Table of density and maximum atomic spin moment for crystals that contain potassium

The following table gives calculated values for 9 crystals that contain potassium: the density and maximum atomic spin moment, obtained with AM05 in SIESTA 5.4.2.

```
crystal    structure  density (g/cm³)  max. spin moment of an atom (μB)
K2LiOs2O6        R-3             6.12                               0.3
KCoF3         P4/mmm             3.85                               2.6
K2FeCuCl6     P4/mmm             2.94                               3.6
KRuO4         I4_1/a             3.21                               0.5
K2FeCuH6      P4/mmm             3.13                               2.0
K2FeCuBr6     P4/mmm             4.07                               3.5
K2FeCuF6      P4/mmm             3.70                               3.9
KCoO4         I4_1/a             2.72                               0.9
KCr2TlF6       Fm-3m             5.31                               3.7
```

In this table, the density and the maximum atomic spin moment show no clear relation to each other. With 3.9 μB, the maximum atomic spin moment of K2FeCuF6 is the largest in the table. The maximum atomic spin moment of K2LiOs2O6, 0.3 μB, is the smallest. The 3 crystals that contain oxygen have a mean maximum atomic spin moment of 0.6 μB. For the others, the mean is 3.2 μB.